Net spin moment per atom, formation energy and volume per atom of selected crystals of space group C2/m that contain oxygen

The table lists the net spin moment per atom, formation energy and volume per atom of 11 crystals of space group C2/m that contain oxygen, calculated at the PBE+U level with VASP. The mean atomic mass is fixed by the chemical formula and therefore does not depend on the calculations.

| crystal | net moment per atom (μB) | formation energy (eV/atom) | volume per atom (Å³) | mean atomic mass (u) |
|---|---|---|---|---|
| Cr2Ga2GeO8 | 0.46 | −2.017 | 11.7 | 34.16 |
| LuNi2O4 | 0.44 | −2.097 | 12.0 | 50.91 |
| K4Co2NiO6 | 0.00 | −1.484 | 17.3 | 33.00 |
| RbLi7Co2O6 | 0.00 | −1.824 | 11.7 | 21.74 |
| RbNa7Ni2O6 | 0.00 | −1.372 | 16.1 | 28.74 |
| Cr3NiCu4O8 | 0.12 | −1.415 | 10.3 | 37.30 |
| CrCuSO5 | 0.38 | −1.710 | 12.6 | 28.45 |
| CsVAs2O8 | 0.00 | −1.934 | 17.5 | 38.47 |
| Ni2WMoO8 | 0.33 | −1.850 | 12.8 | 43.76 |
| Li3V6O13 | 0.32 | −2.419 | 11.1 | 24.29 |
| SrLu2Mn2O7 | 0.67 | −3.067 | 12.3 | 54.95 |

Among the crystals considered, RbNa7Ni2O6 has the highest formation energy (−1.372 eV/atom), while SrLu2Mn2O7 has the lowest (−3.067 eV/atom). A higher formation energy is, for the most part, accompanied by a smaller net spin moment per atom. A counterexample is given by CrCuSO5 and CsVAs2O8. With a formation energy of −1.710 eV/atom, CrCuSO5 exceeds CsVAs2O8 (−1.934 eV/atom) in this respect, but its net spin moment per atom, 0.38 μB, is larger than the 0.00 μB found for CsVAs2O8. A comparable exception arises for Cr3NiCu4O8 and RbLi7Co2O6. The higher formation energy belongs to Cr3NiCu4O8 (−1.415 eV/atom, compared with −1.824 eV/atom for RbLi7Co2O6), but the net spin moment per atom of Cr3NiCu4O8, 0.12 μB, is larger than that of RbLi7Co2O6, 0.00 μB. Separating the 5 crystals that contain nickel from the rest gives mean formation energy values of −1.644 eV/atom and −2.162 eV/atom, respectively. Although RbLi7Co2O6 and Ni2WMoO8 have nearly the same formation energy (−1.824 eV/atom and −1.850 eV/atom), their net spin moment per atom differs clearly, at 0.00 μB and 0.33 μB.